## Net spin moment per atom, volume per atom and density of states near the Fermi level for a set of crystals that contain platinum

We calculated the net spin moment per atom, volume per atom and density of states near the Fermi level of 9 crystals that contain platinum with PBE in the unnamed code and give the results in the table.

\begin{tabular}{lrrrr}
\hline
crystal & structure & net moment per atom (μB) & volume per atom (Å³) & DOS within 0.2 eV of the Fermi level (states/eV per atom) \\
\hline
Mn3Pt & Cu3Au type & 0.53 & 12.07 & 1.19 \\
CoAgPdPt & Pmmm & 0.68 & 15.08 & 1.19 \\
FeNi4Pt2 & R-3m & 0.86 & 12.76 & 1.36 \\
FeCoPt2 & F-43m & 1.36 & 14.16 & 1.05 \\
Fe2Co2Ni3Pt & P4mm & 1.40 & 11.81 & 0.69 \\
FePt & R-3m & 1.58 & 14.12 & 0.81 \\
Mn2Fe2Ni5Pt & P4mm & 1.59 & 12.20 & 1.01 \\
FePt & P4/mmm & 1.65 & 14.02 & 0.67 \\
Mn3FeNi3Pt & P-4m2 & 1.87 & 12.66 & 0.77 \\
\hline
\end{tabular}

Sorting by density of states near the Fermi level roughly sorts by net spin moment per atom as well, but in the opposite direction. Mn2Fe2Ni5Pt and Fe2Co2Ni3Pt go the other way. Although the density of states near the Fermi level of Mn2Fe2Ni5Pt is higher (1.01 states/eV per atom versus 0.69 states/eV per atom), its net spin moment per atom of 1.59 μB is larger than the 1.40 μB found for Fe2Co2Ni3Pt. The density of states near the Fermi level is highest for FeNi4Pt2 (1.36 states/eV per atom) and lowest for FePt (P4/mmm) (0.67 states/eV per atom).